We calculate the mean nearest-neighbour distance and maximum atomic spin moment of 10 crystals of space group P4/mmm with rev-vdW-DF2, running VASP, and collect the results in this table.

| crystal | mean nearest-neighbour distance (Å) | max. spin moment of an atom (μB) |
|---|---|---|
| ZnFeO2 | 2.0113 | 2.68 |
| CdFeO2 | 2.0704 | 2.89 |
| Ni4Cu5Pt | 2.4603 | 0.26 |
| FePbCO2 | 2.0812 | 1.95 |
| Li2MgCuF6 | 2.1128 | 0.64 |
| MnSiF6 | 1.8023 | 4.28 |
| CoNi | 2.4380 | 1.65 |
| HfVCo2 | 2.6105 | 1.12 |
| SrFeCO2 | 2.0686 | 1.96 |
| CuSn3O4 | 2.1398 | 0.22 |

As a rule, though not without exceptions, the maximum atomic spin moment is smaller where the mean nearest-neighbour distance is larger. HfVCo2 and CuSn3O4 run against this tendency: HfVCo2 has the larger mean nearest-neighbour distance (2.6105 Å against 2.1398 Å), yet its maximum atomic spin moment is larger (1.12 μB against 0.22 μB). CoNi and Li2MgCuF6 give another counterexample. Compared with Li2MgCuF6, CoNi shows a larger mean nearest-neighbour distance (2.4380 Å versus 2.1128 Å) together with a larger maximum atomic spin moment (1.65 μB versus 0.64 μB).